### Table of band gap, effective hole mass, density and formation energy for crystals that contain boron

The table lists 17 crystals that contain boron together with their band gap, effective hole mass, density and formation energy, as calculated with PBEsol in VASP 6.6.1.

| crystal | structure | band gap (eV) | hole mass (mₑ) | density (g/cm³) | formation energy (eV/atom) |
|---|---|---|---|---|---|
| AlBO3 | R-3c | 5.758 | 1.25 | 3.59 | −2.83 |
| Na3BS3 | C2/c | 2.474 | 1.81 | 2.06 | −0.95 |
| Sc2AlB3N6 | P31m | 2.266 | 1.24 | 3.44 | −0.89 |
| ScGaB2N4 | P-42m | 2.225 | 1.21 | 4.48 | −0.76 |
| MnCdB4H16 | Cmm2 | 2.004 | 1.11 | 2.00 | 0.00 |
| B4AsP3 | R3m | 0.935 | 0.27 | 3.63 | −0.32 |
| Zn3GaBN4 | Cc | 0.739 | 0.95 | 4.95 | −0.18 |
| AlB4As4N | R3m | 0.638 | 0.32 | 4.84 | −0.25 |
| Ga5BP6 | P3m1 | 0.632 | 0.22 | 4.05 | −0.28 |
| B4Sb2AsP | I-42m | 0.622 | 0.24 | 5.40 | 0.16 |
| Sc5B2N7 | C2/m | 0.608 | 0.58 | 3.78 | −1.27 |
| B8P7N | P3m1 | 0.585 | 0.37 | 3.05 | −0.38 |
| Ga5BAs6 | Pmm2 | 0.513 | 0.10 | 5.33 | −0.20 |
| InAg2BSe4 | I-4 | 0.456 | 0.61 | 5.98 | −0.21 |
| Sc3In4BN8 | P3m1 | 0.453 | 0.49 | 5.34 | −0.58 |
| In5B3N8 | Cmm2 | 0.407 | 0.19 | 6.66 | −0.03 |
| Ga3In2B3N8 | Pm | 0.366 | 0.55 | 6.04 | −0.30 |

At the top end of the effective hole mass column is Na3BS3 (1.81 mₑ), and at the bottom end is Ga5BAs6 (0.10 mₑ). As a rough rule here, the larger the band gap, the larger the effective hole mass. The trend does not hold for B4AsP3 compared with InAg2BSe4. With 0.935 eV against 0.456 eV, B4AsP3 has the larger band gap, but its effective hole mass of 0.27 mₑ is smaller than that of InAg2BSe4, which is 0.61 mₑ. Splitting the table, we find a mean effective hole mass of 0.23 mₑ for the 4 crystals that contain arsenic and 0.81 mₑ for the others.

Band gaps from PBEsol usually fall short of the measured values.